We use GPAW to calculate, with PBEsol, the density of states near the Fermi level and maximum atomic spin moment of 12 point defects in crystals that contain iron. The table collects the results.

```
crystal    crystal structure                               defect  DOS within 0.4 eV of the Fermi level (states/eV per atom)  max. spin moment of an atom (μB)
MnFe2Ni9              P4/mmm                             11.1% Li                                                        0.8                             3.149
Fe2Co3Ni3               P4mm                               25% Ru                                                        1.1                             2.793
CaTaFe4                F-43m  Fe-on-Ta antisite, cell of 24 atoms                                                        0.8                             2.781
FeCo               CsCl type           Pt-doped, cell of 32 atoms                                                        0.7                             2.745
Fe6CoPt               P4/mmm           Au-doped, cell of 32 atoms                                                        0.8                             2.710
Fe3Pt             Cu3Au type           Pb-doped, cell of 32 atoms                                                        1.1                             2.502
Fe11Si5                Pm-3m           Co-doped, cell of 32 atoms                                                        0.8                             2.502
Fe7Ru                  Im-3m  Fe-on-Ru antisite, cell of 32 atoms                                                        1.0                             2.336
Fe3Sn               P6_3/mmc           Ni-doped, cell of 24 atoms                                                        0.8                             2.220
ScHfFe4                F-43m         Fe vacancy, cell of 23 atoms                                                        1.0                             1.617
TaFe2            cubic Laves         Fe vacancy, cell of 23 atoms                                                        1.2                             1.362
LiFeAs                P4/nmm         Fe vacancy, cell of 23 atoms                                                        0.6                             1.248
```

Here the density of states near the Fermi level gives no clear guide to the maximum atomic spin moment. The maximum atomic spin moment is largest for MnFe2Ni9 with 11.1% Li and smallest for the Fe vacancy in LiFeAs: 3.149 μB against 1.248 μB.